The table lists the calculated shear modulus and elastic constant C13 of 10 crystals that contain titanium. All values were obtained with PET-OMat-S in UPET.

```
crystal              shear modulus (GPa)  C13 (GPa)
Ti7Nb2 (P-6m2)                     42.27      57.57
Ti3Mo3SiGe2 (P-62m)                73.51     118.83
TiSi3C4 (P-4m2)                    84.78     122.34
ZrTiNbN3 (I4mm)                   111.91     124.55
TiMoSe2 (P-3m1)                    68.18     127.02
TiCo8W3 (P3m1)                    101.65     135.16
TiNbO4 (I4_1md)                    80.40     137.30
TiMoCN (P3m1)                     153.90     154.06
Ti2NbVCr2N6 (P-3m1)               126.30     190.60
Ti4MoN5 (R-3m)                    132.97     224.03
```

In general, a higher elastic constant C13 is accompanied by a higher shear modulus. Counter to this tendency, the shear modulus of TiNbO4 (80.40 GPa) is lower than that of ZrTiNbN3 (111.91 GPa), even though the elastic constant C13 of TiNbO4 is higher (137.30 GPa vs 124.55 GPa). A further exception is found for TiMoSe2 and TiSi3C4: TiMoSe2 has the higher elastic constant C13 of the two (127.02 GPa against 122.34 GPa), yet its shear modulus (68.18 GPa) is lower than that of TiSi3C4 (84.78 GPa). Among the crystals in the table, 4 contain nitrogen. Their mean elastic constant C13 is 173.31 GPa, while that of the others is 116.37 GPa.